**Crystals that contain molybdenum: formation energy and density of states near the Fermi level**

Listed below are 6 crystals that contain molybdenum together with their formation energy and density of states near the Fermi level. The values come from RPBE calculations performed in Quantum ESPRESSO.

\begin{tabular}{lrrr}
\hline
crystal & structure & formation energy (eV/atom) & DOS within 0.2 eV of the Fermi level (states/eV per atom) \\
\hline
TaWMo2 & P2/m & -0.086 & 0.419 \\
WMoN2 & P-6m2 & -0.059 & 0.558 \\
MoN & WC type & -0.160 & 0.572 \\
TiMoN & I-4m2 & -0.692 & 0.604 \\
ZrMoN2 & P4/mmm & -0.732 & 0.661 \\
CrMoSi2 & P2\_1 & -0.263 & 0.928 \\
\hline
\end{tabular}

The highest density of states near the Fermi level in the table belongs to CrMoSi2 (0.928 states/eV per atom), and the lowest to TaWMo2 (0.419 states/eV per atom). There is a general tendency for the formation energy to decrease as the density of states near the Fermi level increases, with some departures from it. One departure concerns WMoN2 and TaWMo2. The density of states near the Fermi level is 0.558 states/eV per atom for WMoN2 and 0.419 states/eV per atom for TaWMo2, while the formation energy is -0.059 eV/atom and -0.086 eV/atom respectively, so the formation energy of WMoN2 is higher despite the higher density of states near the Fermi level.